Each row gives the basal-plane product of resistivity and mean free path, c-axis Drude plasma energy and lattice parameter c of one of 8 crystals of space group P-3m1, as calculated with r2SCAN in the unnamed code.

```
crystal	basal-plane product of resistivity and mean free path (×10⁻¹⁶ Ω m²)	c-axis Drude plasma energy (eV)	c (Å)
Ti3Al2Mo	42.391	1.474	5.5106
Ti3Cu2Mo	10.671	3.795	5.3342
Ti3MoSi2	16.134	4.093	5.2443
Ti3MoGe2	16.781	4.359	5.3097
Sc2HfN3	13.292	4.525	7.8084
Ti3CN2	7.780	6.541	7.3883
Zr3CN2	8.786	6.978	8.0123
Hf3CN2	8.522	7.260	7.8994
```

- Where the c-axis Drude plasma energy is higher, the basal-plane product of resistivity and mean free path is mostly smaller.
- An exception: Ti3MoGe2, with c-axis Drude plasma energy 4.359 eV, has a basal-plane product of resistivity and mean free path of 16.781 ×10⁻¹⁶ Ω m², while Ti3Cu2Mo, with c-axis Drude plasma energy 3.795 eV, has 10.671 ×10⁻¹⁶ Ω m². So Ti3MoGe2 has the higher c-axis Drude plasma energy, but its basal-plane product of resistivity and mean free path is larger.
- Averaged over the 4 crystals that contain molybdenum, the basal-plane product of resistivity and mean free path is 21.494 ×10⁻¹⁶ Ω m². For the remaining crystals it is 9.595 ×10⁻¹⁶ Ω m².
- The series Ti3CN2 7.780 ×10⁻¹⁶ Ω m², Zr3CN2 8.786 ×10⁻¹⁶ Ω m², Hf3CN2 8.522 ×10⁻¹⁶ Ω m² changes one element down a group, but the basal-plane product of resistivity and mean free path does not move consistently.